Computed Young's modulus, volume per atom and transverse speed of sound for crystals of four elements

The Young's modulus, volume per atom and transverse speed of sound of 12 crystals of four elements were computed with PET-OMat-S. UPET was used for all runs, and the table shows the results.

```
crystal,structure,Young's modulus (GPa),volume per atom (Å³),transverse speed of sound (km/s)
MgGaInO4,Imma,159.25,12.051,3.364
NiAuSn6Bi2,P2,35.69,26.029,1.211
ZnCd2Hg2Se5,Imm2,44.06,28.920,1.626
ZnCdHgTe3,Cc,41.03,34.101,1.591
Zn2GeSnAs4,Ama2,73.77,25.058,2.376
Ni3PdSiGe3,Pm,135.70,14.035,2.539
Pb4Te2SeS,C2/m,57.09,31.854,1.695
Ti2NbVO8,C222,118.45,12.373,3.227
MgSc2V2Cd,Cmmm,91.35,19.774,2.846
AlGa5Sb2As4,P1,86.50,25.734,2.662
TaNb3P3N,Pm,295.15,14.901,3.848
LiGd2ZnIn2,P-6m2,66.24,23.924,1.922
```

Crystals with a higher Young's modulus mostly have a smaller volume per atom. Compare Pb4Te2SeS with NiAuSn6Bi2. The Young's modulus is 57.09 GPa for Pb4Te2SeS and 35.69 GPa for NiAuSn6Bi2. The volume per atom is 31.854 Å³ for Pb4Te2SeS and 26.029 Å³ for NiAuSn6Bi2, so it is larger for the crystal with the higher Young's modulus. The volume per atom is largest for ZnCdHgTe3 (34.101 Å³) and smallest for MgGaInO4 (12.051 Å³). The 4 crystals that contain zinc have a mean volume per atom of 28.001 Å³. The others have a mean of 19.594 Å³. Calculations of this kind do not tell us whether each crystal can be made. Some of them exist only on paper.